The ionisation energy and band gap of 19 films that contain oxygen were calculated with vdW-DF-cx, using SIESTA, and are collected in the table. The calculations used structures previously relaxed with PBEsol.

```
crystal,crystal structure,film,ionisation energy (eV),band gap (eV)
La2O3(001),P-3m1,6.0 Å,5.505,4.08
CdSnO3(0001),R-3,5.0 Å,6.054,2.03
SiO2(0001),P3_221,5.5 Å,8.386,3.50
SiGeO4(110),C222_1,10.0 Å,8.024,3.80
LiLa2TaO6(010),P2_1/c,5.8 Å,5.078,3.59
In2Ag3BiO6(010),C2/m,5.1 Å,4.832,1.16
NbNO(010),P2_1/c,5.0 Å,3.166,1.01
InAgO2(11-20),R-3m,4.9 Å,5.117,0.69
NbAlO4(100),C2/m,5.8 Å,7.524,3.57
AlInO3(11-20),R3c,7.7 Å,6.629,1.78
ZrHfO4(110),I4_1/a,5.4 Å,5.170,2.83
ZrTiO4(001),P2_1,15.2 Å,4.178,2.64
Ba2ZrO4(001),I4/mmm,6.7 Å,3.163,2.77
MgZn3O4(010),Cm,4.9 Å,5.803,2.09
Li2NbBiO6(11-20),R-3,7.8 Å,6.957,0.94
HfO2(100),P4_2/nmc,3.6 Å,6.017,3.89
Y2SO2(11-20),P-3m1,3.8 Å,4.773,2.75
Ge2N2O(110),Cmc2_1,14.8 Å,6.555,2.03
ZrO2(010),P2_1/c,10.4 Å,3.498,2.26
```

The ionisation energy of SiO2(0001), 8.386 eV, is the highest ionisation energy in the set. At the other end lies Ba2ZrO4(001), with 3.163 eV. The band gap shows no systematic dependence on the ionisation energy among these crystals. With almost equal ionisation energy, 5.117 eV for InAgO2(11-20) and 5.170 eV for ZrHfO4(110), the two crystals still differ markedly in band gap, at 0.69 eV and 2.83 eV.